# A table of films that contain zirconium with their surface energy and minimum direct gap

The table lists 15 films that contain zirconium with their surface energy and minimum direct gap. All values were calculated with PBEsol in VASP.

| crystal | crystal structure | film | surface energy (J/m²) | minimum direct gap (eV) |
|---|---|---|---|---|
| Li2ZrF6(10-10) | P-31m | 8.6 Å | 0.277 | 6.863 |
| ZrHfSe4(100) | I-4m2 | 5.3 Å | 0.280 | 0.887 |
| Ba2ZrS4(100) | I4/mmm | 9.9 Å | 0.460 | 1.420 |
| CaSc2ZrO6(010) | P2_1/c | 10.3 Å | 0.552 | 3.090 |
| BaZrS3(001) | Pnma | 10.4 Å | 0.610 | 0.937 |
| Ba2ZrO4(100) | I4/mmm | 4.2 Å | 0.725 | 2.857 |
| ZrTiPb2O6(010) | Amm2 | 16.0 Å | 0.793 | 2.394 |
| ZrSe2(100) | Pca2_1 | 10.0 Å | 0.862 | 0.922 |
| ZrTiO4(010) | Pc | 9.9 Å | 0.919 | 3.661 |
| ZrSi3O8(100) | Cmmm | 9.1 Å | 1.200 | 1.927 |
| ZrHfO4(010) | P2_1/c | 4.8 Å | 1.242 | 4.342 |
| SrZrO3(100) | Pnma | 11.6 Å | 1.247 | 3.590 |
| Ce2ZrO6(10-10) | P-3m1 | 13.0 Å | 1.375 | 1.836 |
| Li2ZrN2(10-11) | P-3m1 | 5.0 Å | 1.391 | 1.695 |
| Sr2ZrHfN4(010) | C2/m | 5.0 Å | 2.000 | 0.178 |

Li2ZrF6(10-10) has the largest minimum direct gap in the table, at 6.863 eV. Sr2ZrHfN4(010) has the smallest minimum direct gap, at 0.178 eV. The surface energy says little about the minimum direct gap here. The two do not follow each other in any clear way. A near match in surface energy (0.277 J/m² for Li2ZrF6(10-10), 0.280 J/m² for ZrHfSe4(100)) does not mean a near match in minimum direct gap. Here it is 6.863 eV against 0.887 eV.